Crystals that contain iodine and their band gap and effective electron mass

The band gap and effective electron mass shown here for 6 crystals that contain iodine were obtained by calculation, with PBE as the method and GPAW as the program. The geometry of each crystal comes from an earlier relaxation with rev-vdW-DF2.

| crystal | structure | band gap (eV) | electron mass (mₑ) |
|---|---|---|---|
| GeI2 | CdI2 type | 1.944 | 0.29 |
| Ga2PI | R3m | 0.586 | 0.31 |
| PbI2 | R-3m | 2.212 | 0.34 |
| Na2ICl | Amm2 | 3.135 | 0.36 |
| Ge2IN | Pmn2_1 | 0.758 | 0.55 |
| Ge3SnI8 | P-6m2 | 1.310 | 0.89 |

In this set, the effective electron mass does not follow the band gap in any recognisable way. If we separate out the 3 crystals that contain germanium, their mean effective electron mass is 0.58 mₑ, against 0.34 mₑ for the rest.